**Crystals that contain manganese, computed degree of spin polarisation near the Fermi level and formation energy**

The table lists degree of spin polarisation near the Fermi level and formation energy for 13 crystals that contain manganese, calculated with rev-vdW-DF2 in VASP.

```
crystal            structure  degree of spin polarisation (%)  formation energy (eV/atom)
MnBiO3                   R3c                             97.4                       −1.61
Mn2PI                   P3m1                             68.3                        0.13
MnInPCl                  R3m                             52.6                       −0.40
Mn2BiP2             P6_3/mmc                             47.0                        0.11
Mn3Ge                  Pm-3n                             43.1                       −0.04
VMnBr2N2               P-6m2                             33.0                       −0.35
MnNiTe2                  R3m                             32.7                       −0.11
TiMnSe2Br2              Pmm2                             31.4                       −0.98
LaMnO3      cubic perovskite                             30.1                       −2.84
MnPtBi              P4_2/mmc                             22.2                        0.10
Mn2BiBr                  R3m                             21.2                        0.07
MnFeTeSe                Pmm2                             15.9                       −0.18
Mn3Te4                  R-3m                              0.5                       −0.07
```

At the top of the degree of spin polarisation near the Fermi level range is MnBiO3 with 97.4 %. At the bottom is Mn3Te4 with 0.5 %. Formation energy and degree of spin polarisation near the Fermi level show no clear relation in this table. Mean degree of spin polarisation near the Fermi level: 16.4 % for the 3 crystals that contain tellurium, 44.6 % for the rest.